## Mean nearest-neighbour distance and surface energy for a set of films with (100) faces that contain silicon

Each row gives the calculated mean nearest-neighbour distance and surface energy of one of 9 films with (100) faces that contain silicon (MACE-MPA-0, MACE 0.3.16).

| crystal | crystal structure | film | mean nearest-neighbour distance (Å) | surface energy (J/m²) |
|---|---|---|---|---|
| Ba3Al2Si2(100) | Immm | 6.4 Å | 2.9114 | 0.7 |
| CoNiPdSi6(100) | Imm2 | 7.7 Å | 2.3359 | 1.2 |
| WSi2(100) | I4/mmm | 4.8 Å | 2.5383 | 2.5 |
| CoNiSi4(100) | Pmmn | 5.6 Å | 2.3028 | 1.4 |
| SiGeN2O(100) | P2_1 | 9.7 Å | 1.6909 | 1.6 |
| CaNi2Si2(100) | I4/mmm | 5.9 Å | 2.4246 | 1.3 |
| TiNbSi2(100) | Immm | 7.1 Å | 2.6031 | 2.0 |
| TiCrSi2(100) | Imm2 | 8.9 Å | 2.4569 | 1.9 |
| PtIrSiGe(100) | Pmn2_1 | 7.2 Å | 2.4066 | 1.5 |

No clear link between surface energy and mean nearest-neighbour distance appears in these values. Of all entries, Ba3Al2Si2(100) has the largest mean nearest-neighbour distance, at 2.9114 Å, while SiGeN2O(100) has the smallest, at 1.6909 Å.